The maximum zone-centre phonon frequency without LO shift, lattice parameter a, elastic constant C11 and formation energy of 8 crystals with the Heusler structure that contain aluminium were calculated with MACE-MPA-0 in MACE 0.3.16, and the results are collected in the following table.

| crystal | max. phonon at Γ, no LO shift (cm⁻¹) | a (Å) | C11 (GPa) | formation energy (eV/atom) |
|---|---|---|---|---|
| LiAl2Co | 467.11 | 5.84 | 165.1 | -0.3955 |
| Li2TiAl | 435.43 | 6.16 | 92.8 | 0.0941 |
| VAlFe2 | 374.89 | 5.73 | 365.0 | -0.4190 |
| Al2CoRu | 334.58 | 5.87 | 351.0 | -0.6505 |
| TiAl2Ni | 332.78 | 6.04 | 199.9 | -0.3361 |
| AlCu2Ru | 268.19 | 5.93 | 172.7 | -0.0223 |
| NbAlMo2 | 245.93 | 6.38 | 157.4 | -0.0405 |
| AlCoAg2 | 238.22 | 6.24 | 117.5 | 0.1841 |

As a rule, though not without exceptions, a higher maximum zone-centre phonon frequency without LO shift goes together with a smaller lattice parameter a in this table. A case that runs against it is Li2TiAl, whose maximum zone-centre phonon frequency without LO shift of 435.43 cm⁻¹ exceeds the 334.58 cm⁻¹ of Al2CoRu, while its lattice parameter a of 6.16 Å is larger than the value for Al2CoRu, 5.87 Å. The maximum zone-centre phonon frequency without LO shift ranges from 238.22 cm⁻¹ for AlCoAg2 up to 467.11 cm⁻¹ for LiAl2Co.